This entry collects 7 crystals of space group Immm. For each one, the density and volume per atom were calculated with PBE+D3(BJ), and the runs were done in the unnamed code.

```
crystal  density (g/cm³)  volume per atom (Å³)
TaAlF5             5.306                13.543
NbCl5              2.962                25.243
TaInF5             4.599                20.153
In2Te3             6.794                29.937
RbO                3.782                22.273
TaGaF5             3.993                20.533
CsO                4.679                26.423
```

In this table the density and the volume per atom show no clear relation to each other. The density follows directly from two numbers, the mean atomic mass and the volume per atom. Their ratio, in u per Å³, times 1.6605 is the density in g/cm³. Along the series TaAlF5 5.306 g/cm³, TaGaF5 3.993 g/cm³, TaInF5 4.599 g/cm³, only one element changes, moving down a group of the periodic table, but the density neither rises nor falls all the way. The highest density in the table belongs to In2Te3, at 6.794 g/cm³. At the other end, NbCl5 has the lowest density, at 2.962 g/cm³.